This entry records electron affinity, effective hole mass, ionisation energy and minimum direct gap for 8 sheets that contain selenium. None of the values are measured: each comes from an LDA calculation in GPAW. The crystal structures had been relaxed beforehand with r2SCAN+D3(BJ).

<table>
<tr><th>crystal</th><th>form</th><th>electron affinity (eV)</th><th>hole mass (mₑ)</th><th>ionisation energy (eV)</th><th>minimum direct gap (eV)</th></tr>
<tr><td>HfSe2</td><td>4 layers</td><td>5.38</td><td>0.161</td><td>5.72</td><td>1.22</td></tr>
<tr><td>Zr2Se3S</td><td>3 layers</td><td>5.57</td><td>0.166</td><td>5.88</td><td>0.36</td></tr>
<tr><td>Hf3SeS5</td><td>single layer</td><td>5.39</td><td>0.216</td><td>6.36</td><td>1.60</td></tr>
<tr><td>WMoSe4</td><td>single layer</td><td>4.03</td><td>0.528</td><td>5.50</td><td>1.48</td></tr>
<tr><td>Hf3Se5S</td><td>single layer</td><td>5.25</td><td>0.178</td><td>5.87</td><td>1.42</td></tr>
<tr><td>ZrHf4Se10</td><td>2 layers</td><td>5.38</td><td>0.158</td><td>5.74</td><td>0.83</td></tr>
<tr><td>AlSe</td><td>single layer</td><td>3.81</td><td>0.768</td><td>5.28</td><td>2.44</td></tr>
<tr><td>MoSe2</td><td>2 layers</td><td>4.22</td><td>1.464</td><td>5.37</td><td>1.41</td></tr>
</table>

For effective hole mass, the extremes are MoSe2 at 1.464 mₑ and ZrHf4Se10 at 0.158 mₑ, the former being the largest and the latter the smallest in the set. On the whole, crystals with a larger minimum direct gap also have a larger effective hole mass. The tendency is not without exceptions. It does not hold for Hf3SeS5 against MoSe2: minimum direct gap 1.60 eV against 1.41 eV, but effective hole mass 0.216 mₑ against 1.464 mₑ, so the effective hole mass of Hf3SeS5 is smaller.